FLEUR calculations with PBE provided the band gaps of the 10 crystals that contain indium in the table. The column of mean atomic mass depends only on the formula of each crystal, not on the calculations.

```
crystal            band gap (eV)  mean atomic mass (u)
ZnIn2O4 (spinel)            1.18                  51.3
AlInAsP (P3m1)              0.66                  61.9
GaInP2 (R3m)                0.53                  61.6
Sc4AlInN6 (Cmmm)            0.48                  33.8
YIn3N4 (C2/m)               0.29                  61.2
GaInAs2 (R-3m)              0.00                  83.6
Ga2In2SbP3 (Cmm2)           0.00                  73.0
InS (rock salt)             0.00                  73.4
In3Ag5O4 (Cmmm)             0.00                  79.0
InAlSb2 (R-3m)              0.00                  96.3
```

The table shows a tendency for the band gap and the mean atomic mass to vary in opposite directions. Contrary to this tendency, the mean atomic mass of AlInAsP (61.9 u) is higher than that of Sc4AlInN6 (33.8 u), even though the band gap of AlInAsP (0.66 eV) is larger than that of Sc4AlInN6 (0.48 eV).